The table lists the surface energy, minimum direct gap and electron affinity of 8 films that contain arsenic, calculated with PBE in ABINIT.

```
crystal             crystal structure   film  surface energy (J/m²)  minimum direct gap (eV)  electron affinity (eV)
Al5AsP4(11-20)                    R3m  5.9 Å                  0.900                     0.41                     5.1
Al5As2P3(11-20)                   R3m  5.9 Å                  0.856                     0.41                     5.1
AlGa3AsP3(010)                     Cm  5.9 Å                  0.772                     0.62                     4.9
AlGa3As2P2(010)                    Cm  9.9 Å                  0.677                     1.20                     4.3
AlB2AsP2(11-20)                  P3m1  3.5 Å                  0.627                     1.44                     4.1
In2AsP(11-20)                    P3m1  8.6 Å                  0.428                     1.20                     4.0
Al2Ga3As3P2(11-20)                R3m  4.0 Å                  0.527                     1.93                     3.7
Mg2AsI(11-20)                     R3m  4.5 Å                  0.256                     2.15                     3.3
```

Crystals with a larger minimum direct gap mostly had a smaller electron affinity. A counterexample was AlB2AsP2(11-20) compared with In2AsP(11-20). Its minimum direct gap of 1.44 eV exceeded the 1.20 eV of In2AsP(11-20), but its electron affinity of 4.1 eV was larger than the 4.0 eV of In2AsP(11-20).